This table reports calculated maximum atomic spin moment and mean nearest-neighbour distance for 9 crystals that contain chlorine. The calculations used PBEsol in VASP.

<table>
<tr><th>crystal</th><th>max. spin moment of an atom (μB)</th><th>mean nearest-neighbour distance (Å)</th></tr>
<tr><td>GdCl3 (P6_3/m)</td><td>6.8</td><td>2.7899</td></tr>
<tr><td>CrAs4H12ICl2 (C2/m)</td><td>2.7</td><td>1.6999</td></tr>
<tr><td>Co2PCl (P3m1)</td><td>1.8</td><td>2.1774</td></tr>
<tr><td>CsNiCl3 (P6_3/mmc)</td><td>1.4</td><td>2.6064</td></tr>
<tr><td>CsCrCl3 (C2/m)</td><td>3.6</td><td>2.6142</td></tr>
<tr><td>NdClO (P4/nmm)</td><td>2.9</td><td>2.5528</td></tr>
<tr><td>Na2Mn3P2Cl2 (C2/c)</td><td>3.1</td><td>2.4537</td></tr>
<tr><td>Pr2MnN2Cl2 (I4/mmm)</td><td>2.5</td><td>2.3500</td></tr>
<tr><td>CuH4Cl2O2 (C2/m)</td><td>0.6</td><td>1.3405</td></tr>
</table>

Among the entries, the largest mean nearest-neighbour distance belongs to GdCl3, at 2.7899 Å, and the smallest to CuH4Cl2O2, at 1.3405 Å. Crystals with a larger mean nearest-neighbour distance tend to have a larger maximum atomic spin moment. CsNiCl3 and CrAs4H12ICl2 run counter to this trend. The mean nearest-neighbour distance is 2.6064 Å for CsNiCl3 and 1.6999 Å for CrAs4H12ICl2, whereas the maximum atomic spin moment is 1.4 μB and 2.7 μB, so that the maximum atomic spin moment of CsNiCl3 is smaller despite its larger mean nearest-neighbour distance.